The table lists change in volume per atom and distance to the site's neighbours for 13 point defects in crystals that contain boron. All values were calculated at the PBEsol level with the unnamed code.

```
crystal    crystal structure                      defect  change in volume (%)  mean distance to neighbours (Å)
UReB4                   Cmmm  Nb-doped, cell of 24 atoms                 -2.06                             2.74
TaB2                  P6/mmm   V-doped, cell of 24 atoms                 -1.57                             2.38
BaB6                   Pm-3m  Ca-doped, cell of 56 atoms                 -0.93                             3.10
Ga5InBAs7                R3m  Cd-doped, cell of 56 atoms                 -0.36                             2.56
YB6                    Pm-3m  Ta-doped, cell of 28 atoms                 -0.03                             3.04
MoB2                    R-3m   W-doped, cell of 24 atoms                  0.06                             2.33
FeCo3B4                   Pm  Cu-doped, cell of 32 atoms                  0.50                             2.17
TiB2                  P6/mmm                    6.25% Nb                  0.55                             2.39
Mo3B2                 P4/mbm  Nb-doped, cell of 30 atoms                  0.60                             2.63
AlB2                  P6/mmm   P-doped, cell of 72 atoms                  2.35                             1.86
RuB2                    Pmmn   P-doped, cell of 24 atoms                  3.68                             2.03
ScB2                  P6/mmm  Ga-doped, cell of 24 atoms                  4.85                             2.00
B                       R-3m  Sn-doped, cell of 48 atoms                  5.07                             2.15
```

- The change in volume per atom and the distance to the site's neighbours tend to move in opposite directions.
- An example against the trend: Ta-doped YB6 has a change in volume per atom of -0.03 %, V-doped TaB2 one of -1.57 %. The distance to the site's neighbours of Ta-doped YB6 is 3.04 Å, which is larger than 2.38 Å for V-doped TaB2.
- Of all entries, Sn-doped B has the largest change in volume per atom, 5.07 %. Nb-doped UReB4 has the smallest one, -2.06 %.